**Films with (010) faces that contain tellurium: electron affinity, band gap and mean nearest-neighbour distance**

Calculated with PBEsol in VASP, the electron affinity, band gap and mean nearest-neighbour distance of 16 films with (010) faces that contain tellurium are listed here.

```
crystal             crystal structure                     film  electron affinity (eV)  band gap (eV)  mean nearest-neighbour distance (Å)
Sc2Sb2Te5Se(010)                   Cm                    6.0 Å                     4.6          0.359                               2.7771
MgCdHgTe3(010)                   Imm2                    6.9 Å                     3.9          1.353                               2.7652
Mg3ZnCd2Te6(010)                   Cm                   13.6 Å                     3.8          1.766                               2.7092
MgZn2CdTe4(010)                    Cm                    4.4 Å                     3.1          2.363                               2.6087
Sb2TeSeS(010)                  P2_1/m                    4.1 Å                     3.6          1.625                               2.5503
Bi3SbTe5Se(010)                    Cm                    4.3 Å                     3.6          1.188                               2.7774
GeSnSb2Te3Se2(010)                 Cm                   11.8 Å                     4.0          0.572                               2.7121
Ge2BiSbTe5(010)                    Cm                   12.1 Å                     4.1          0.505                               2.8086
Sn2TeS(010)                        Cm                    6.4 Å                     4.2          0.150                               2.6793
Hg4TeSeS2(010)                     Cm                    8.6 Å                     4.6          0.670                               2.5399
Sb2Te2Se(010)                    C2/m                    6.3 Å                     4.3          0.262                               2.7251
Sb4Te3S3(010)                      Cm                    8.2 Å                     4.1          0.885                               2.5724
K4TeC4S3N4(010)                     –  13 Å, Te at the surface                     2.0          3.548                               1.7331
ZnHg2Te2S(010)                   Imm2                    4.4 Å                     3.8          1.006                               2.5290
Sc2GeTe3Se(010)                  Imm2                    8.7 Å                     4.2          0.249                               2.6945
ZnCdHgTe3(010)                   Imm2                    6.7 Å                     3.9          1.188                               2.6950
```

Electron affinity and band gap tend to move in opposite directions in this table. An exception is Sc2Sb2Te5Se(010). Its electron affinity, 4.6 eV, is larger than that of Sn2TeS(010), 4.2 eV, but its band gap, 0.359 eV, is larger than the 0.150 eV of Sn2TeS(010). Band gap values of 0.670 eV for Hg4TeSeS2(010) and 0.249 eV for Sc2GeTe3Se(010) give another exception: the band gap of Hg4TeSeS2(010) is larger, although its electron affinity is larger (4.6 eV against 4.2 eV).